# Table of lattice parameter a and net spin moment per atom for crystals of space group Pa-3

In this round I calculated lattice parameter a and net spin moment per atom for 7 crystals of space group Pa-3 using GPAW with PBEsol, and I list the values here.

```
crystal   a (Å)  net moment per atom (μB)
VS2      5.7598                     0.474
MoTe2    6.6467                     0.665
MoAs2    6.1869                     0.669
MoSe2    6.1903                     0.634
MnS2     5.4477                     0.334
MnSe2    5.7995                     0.344
MoP2     5.9218                     0.644
```

On the whole, a larger net spin moment per atom is mostly found in the crystals whose lattice parameter a is larger. The trend fails for MoTe2 and MoAs2. MoTe2 leads in lattice parameter a, 6.6467 Å to 6.1869 Å, and yet its net spin moment per atom of 0.665 μB is smaller than the 0.669 μB of MoAs2. I split the table: the mean net spin moment per atom is 0.653 μB for the 4 crystals that contain molybdenum and 0.384 μB for the remaining ones. I find the largest net spin moment per atom for MoAs2, at 0.669 μB, and the smallest net spin moment per atom for MnS2, at 0.334 μB.